# Computed maximum atomic spin moment and maximum gap near the Fermi level across point defects in crystals that contain nitrogen

Using CP2K with PBEsol, the maximum atomic spin moment and maximum gap near the Fermi level were calculated for 8 point defects in crystals that contain nitrogen, and the table below gives the values. Relaxed structures were taken from a prior step with r2SCAN.

```
crystal   crystal structure                                      defect  max. spin moment of an atom (μB)  max. gap near the Fermi level (eV)
Hf3N4                 I-43d                  Cr-doped, cell of 28 atoms                               2.2                                0.29
Al6PN5                   Cm  Al vacancy (site 1 of 6), cell of 35 atoms                               0.6                                1.05
CuCSN                P6_3mc                  Se-doped, cell of 32 atoms                               0.5                                1.08
ScN             zinc blende                  Pb-doped, cell of 32 atoms                               0.2                                1.56
AlGaB2N4               Amm2   N vacancy (next to 2 B), cell of 31 atoms                               0.4                                1.93
AgCNO                   R3m                 N vacancy, cell of 31 atoms                               0.4                                1.95
AlN             zinc blende                  Sb-doped, cell of 54 atoms                               0.0                                2.48
Si5GeN8                  Cc  Si vacancy (site 3 of 5), cell of 27 atoms                               0.0                                3.40
```

At one end of the range lies the Si vacancy in Si5GeN8, with a maximum gap near the Fermi level of 3.40 eV. At the other lies Cr-doped Hf3N4, with 0.29 eV. On the whole, a larger maximum atomic spin moment goes with a smaller maximum gap near the Fermi level in this table. Against this trend, the N vacancy in AgCNO has a larger maximum atomic spin moment than Pb-doped ScN (0.4 μB and 0.2 μB), but a maximum gap near the Fermi level that is larger, 1.95 eV as opposed to 1.56 eV.